The table below lists the band gap, density and lattice parameter a of 10 crystals with the rutile structure, as calculated with rSCAN in VASP. The mean atomic mass listed in the table is not a result of the calculations but follows directly from the chemical formula.

| crystal | mean atomic mass (u) | band gap (eV) | density (g/cm³) | a (Å) |
|---|---|---|---|---|
| SiO2 | 20.03 | 6.483 | 4.3 | 4.178 |
| IrO2 | 74.74 | 0.000 | 11.6 | 4.501 |
| MgF2 | 20.77 | 8.093 | 3.2 | 4.594 |
| TiO2 | 26.62 | 2.153 | 4.2 | 4.594 |
| ZnF2 | 34.46 | 4.204 | 5.0 | 4.696 |
| SnO2 | 50.24 | 1.732 | 6.9 | 4.753 |
| HfO2 | 70.16 | 4.525 | 9.4 | 4.809 |
| ZrO2 | 41.07 | 4.088 | 5.3 | 4.861 |
| IrS2 | 85.45 | 0.000 | 8.1 | 5.350 |
| IrSe2 | 116.72 | 0.000 | 9.3 | 5.658 |

In general, the higher the mean atomic mass, the larger the lattice parameter a, with some exceptions. This does not hold for IrO2 and ZnF2. The mean atomic mass is 74.74 u for IrO2 and 34.46 u for ZnF2, while the lattice parameter a is 4.501 Å and 4.696 Å, so the lattice parameter a of IrO2 is smaller. A distinction can be drawn between the 3 crystals that contain iridium, with a mean lattice parameter a of 5.170 Å, and the rest, with 4.641 Å.